For 7 crystals of space group Pmn2_1, we calculated the mean nearest-neighbour distance, density and formation energy with PBEsol, using VASP. The results are given below. Unlike the other columns, the mean atomic mass is derived from the formula rather than calculated.

| crystal | mean nearest-neighbour distance (Å) | mean atomic mass (u) | density (g/cm³) | formation energy (eV/atom) |
|---|---|---|---|---|
| Co2NiCuPt2 | 2.539 | 105 | 14.2 | −0.047 |
| GaIn2Sb2As | 2.613 | 103 | 5.6 | −0.117 |
| NbCo2SbS2 | 2.309 | 66 | 6.9 | −0.329 |
| TiVNiGe | 2.498 | 58 | 7.1 | −0.375 |
| Mg2GaAgSe2S2 | 2.378 | 56 | 4.0 | −0.891 |
| VCo2MoSi2 | 2.321 | 53 | 7.4 | −0.616 |
| Cs3KP2O6F2 | 1.944 | 45 | 3.9 | −2.478 |

The largest mean nearest-neighbour distance in the set belongs to GaIn2Sb2As, at 2.613 Å, while Cs3KP2O6F2 has the smallest mean nearest-neighbour distance, at 1.944 Å. A higher mean atomic mass is, in most cases, accompanied by a larger mean nearest-neighbour distance. NbCo2SbS2 departs from this trend. Its mean atomic mass is higher than that of Mg2GaAgSe2S2 (66 u against 56 u), yet its mean nearest-neighbour distance is smaller (2.309 Å against 2.378 Å).

Some of these crystals exist only on paper, and calculations of this kind cannot show whether all of them can be made.